# Ionisation energy, electron affinity and band gap for a set of films with (001) faces

The table lists the ionisation energy, electron affinity and band gap of 8 films with (001) faces, all calculated with LDA in SIESTA 5.4.2. Structural relaxation had been done beforehand with PBEsol.

\begin{tabular}{lrrrrr}
\hline
crystal & crystal structure & film & ionisation energy (eV) & electron affinity (eV) & band gap (eV) \\
\hline
KF(001) & rock salt & 21.2 Å & 6.2 & 0.4 & 5.787 \\
HfTiO4(001) & P2\_1 & 10.1 Å & 4.7 & 2.1 & 2.593 \\
ZnWO4(001) & P2/c & 9.9 Å & 7.9 & 5.1 & 2.809 \\
SiO2(001) & P4\_12\_12 & 8.8 Å & 8.4 & 4.7 & 3.672 \\
SiGeO4(001) & P-42\_1m & 11.2 Å & 6.5 & 5.7 & 0.847 \\
ZrTiO4(001) & C2/m & 7.2 Å & 6.2 & 3.4 & 2.821 \\
SiGe(001) & C2/c & 11.1 Å, H-capped & 4.9 & 3.8 & 1.136 \\
Ba2PbO4(001) & I4/mmm & 13.3 Å & 3.8 & 2.3 & 1.591 \\
\hline
\end{tabular}

Crystals with a larger electron affinity mostly had a higher ionisation energy as well. One counterexample was SiGeO4(001), whose electron affinity of 5.7 eV was larger than that of SiO2(001), at 4.7 eV. Its ionisation energy, 6.5 eV, was nevertheless lower than the 8.4 eV found for SiO2(001). Averaged over the 3 crystals that contain silicon, the electron affinity was 4.7 eV. For the rest it was 2.7 eV. The calculated electron affinity was largest for SiGeO4(001) (5.7 eV) and smallest for KF(001) (0.4 eV).